Calculations with rSCAN in VASP 6.6.1 give the lattice parameter a and minimum direct gap for each of the 12 crystals of space group Fm-3m in the table.

| crystal | a (Å) | minimum direct gap (eV) |
|---|---|---|
| Li6Br3N | 8.95 | 2.83 |
| Rb2NaInF6 | 8.62 | 6.44 |
| Ba2NaBrO6 | 8.17 | 1.42 |
| Mg2ZrSnO6 | 8.06 | 1.60 |
| NaLaSn2O6 | 8.05 | 2.51 |
| Rb2NbVO6 | 7.92 | 0.82 |
| LiRePb2O6 | 7.92 | 1.70 |
| BaSrTi2O6 | 7.90 | 2.17 |
| K2NbVO6 | 7.81 | 0.81 |
| NbVAg2O6 | 7.74 | 0.59 |
| Na2NbVO6 | 7.69 | 0.83 |
| Li2NbVO6 | 7.66 | 0.83 |

There is a general trend in the table. When the lattice parameter a is larger, the minimum direct gap is in most cases larger as well. Not every pair follows the tendency. Ba2NaBrO6 has the larger lattice parameter a (8.17 Å, compared with 7.90 Å for BaSrTi2O6), yet its minimum direct gap is smaller (1.42 eV, compared with 2.17 eV). Another case is K2NbVO6 against Li2NbVO6. With 7.81 Å, K2NbVO6 has a larger lattice parameter a than Li2NbVO6, which has 7.66 Å. Even so, the minimum direct gap of K2NbVO6, 0.81 eV, is smaller than that of Li2NbVO6, 0.83 eV.